Formation energy, density and mean nearest-neighbour distance of crystals that contain germanium

We run PBE+D3(BJ) calculations in GPAW 26.7.0 on 6 crystals that contain germanium and collect their formation energy, density and mean nearest-neighbour distance in the table below. We don't compute the mean atomic mass. It follows directly from the chemical formula.

```
crystal     structure  formation energy (eV/atom)  mean atomic mass (u)  density (g/cm³)  mean nearest-neighbour distance (Å)
Ge2Sn2Se7S         Cm                      -0.267                  80.6              5.7                                2.584
GeSn4Se5S5       P3m1                      -0.398                  73.5              5.2                                2.616
GeAsSe           Pnna                      -0.142                  75.5              5.0                                2.415
GePb6C5          P31m                       1.289                 114.7              9.4                                2.328
GeSn4Se10       P-3m1                      -0.321                  89.1              6.0                                2.698
CdGeI6           P312                      -0.598                 118.3              5.3                                2.815
```

Formation energy and mean nearest-neighbour distance tend to pull in opposite directions here: a higher formation energy usually comes with a smaller mean nearest-neighbour distance. Take GeSn4Se10 and GeSn4Se5S5. The formation energy of GeSn4Se10 is higher, -0.321 eV/atom against -0.398 eV/atom, but its mean nearest-neighbour distance, 2.698 Å, is larger than that of GeSn4Se5S5, 2.616 Å. Of all these crystals, GePb6C5 shows the smallest mean nearest-neighbour distance at 2.328 Å, while CdGeI6 reaches 2.815 Å, the largest mean nearest-neighbour distance here.